### Films with (110) faces and their ionisation energy and band gap

This covers 6 films with (110) faces. For each one the table gives ionisation energy and band gap, calculated with HSEsol in the unnamed code. I didn't relax the structures with the method used here. They had been relaxed with r2SCAN beforehand.

```
crystal	crystal structure	film	ionisation energy (eV)	band gap (eV)
ThCl4(110)	I4_1/amd	11.9 Å	9.13	5.305
InAgSe2(110)	I-42d	6.6 Å	6.30	2.208
ThSiO4(110)	I4_1/amd	10.1 Å	8.10	5.762
LaNiBi(110)	half-Heusler	9.4 Å	3.50	0.669
K2SiF6(110)	Fm-3m	11.4 Å	9.95	8.974
CdGeAs2(110)	I-42d	4.2 Å	5.76	1.513
```

If you sort by band gap, the ionisation energy mostly rises along with it. A larger band gap tends to mean a higher ionisation energy. ThSiO4(110) and ThCl4(110) go against this. ThSiO4(110) has the larger band gap of the two (5.762 eV against 5.305 eV), but its ionisation energy is lower: 8.10 eV against 9.13 eV.